**Maximum gap near the Fermi level and defect formation energy of point defects in crystals that contain germanium**

For 10 point defects in crystals that contain germanium, we collect here the maximum gap near the Fermi level and defect formation energy as obtained from rev-vdW-DF2 calculations carried out in VASP.

| crystal | crystal structure | defect | max. gap near the Fermi level (eV) | defect formation energy (eV) |
|---|---|---|---|---|
| YGe2SbTe5 | P3m1 | Te vacancy (next to 6 Ge), cell of 35 atoms | 0.236 | 2.52 |
| GeSnSeS | Pm | S vacancy (next to 3 Sn), cell of 31 atoms | 0.289 | 2.23 |
| GeBi2Te4 | R-3m | Bi vacancy, cell of 27 atoms | 0.688 | 2.18 |
| GeBiSbTe4 | R3m | Bi vacancy, cell of 27 atoms | 0.569 | 1.94 |
| Ge2BiSb3Te8 | Pm | Te vacancy (site 6 of 8), cell of 27 atoms | 0.202 | 1.50 |
| GeSb2Te2Se2 | R3m | Sb vacancy (next to 3 Se and 3 Te), cell of 27 atoms | 0.307 | 1.35 |
| GeSb2Te3Se | R3m | Ge vacancy, cell of 27 atoms | 0.298 | 1.16 |
| Ge2As2Te5 | P-3m1 | Ge vacancy, cell of 35 atoms | 0.509 | 0.42 |
| GeBi2Sb2Te7 | P3m1 | Sb-on-Bi antisite (site 1 of 2), cell of 36 atoms | 0.224 | 0.23 |
| GeSb2Se4 | – | Ge-on-Sb antisite (site 2 of 2), sheet, cell of 28 atoms | 0.346 | −0.01 |

For these crystals, the maximum gap near the Fermi level and the defect formation energy appear to vary independently of one another.